# Static permittivity and shear modulus for a set of crystals of space group F-43m

Each row gives static permittivity and shear modulus for one of 13 crystals of space group F-43m. The values come from PBEsol calculations in Quantum ESPRESSO. These calculations do not tell us whether each crystal can be made. Some of them exist only on paper.

| crystal | static relative permittivity | shear modulus (GPa) |
|---|---|---|
| HfSiO4 | 4 | 22.15 |
| TiSiO4 | 5 | 25.85 |
| CsRbNaScF6 | 9 | 22.49 |
| CsKNaAlH6 | 9 | 20.59 |
| CsKSiF6 | 10 | 6.09 |
| MgZnAl4S8 | 11 | 40.09 |
| SrCaOsH6 | 11 | 36.13 |
| MgZnAl4Se8 | 12 | 31.01 |
| CsRbLiInCl6 | 13 | 13.15 |
| HfSi5N8 | 15 | 142.06 |
| LiTiAlPd | 32 | 77.41 |
| MgZrInIr | 37 | 52.61 |
| MgZrAlIr | 37 | 64.48 |

Splitting the table, the 4 crystals that contain magnesium average 24 in static permittivity. The others average 12. Crystals with a higher static permittivity mostly have a higher shear modulus as well. CsRbLiInCl6 and TiSiO4 go against this tendency. CsRbLiInCl6 has the higher static permittivity of the two (13 against 5). Yet its shear modulus is lower: 13.15 GPa against 25.85 GPa.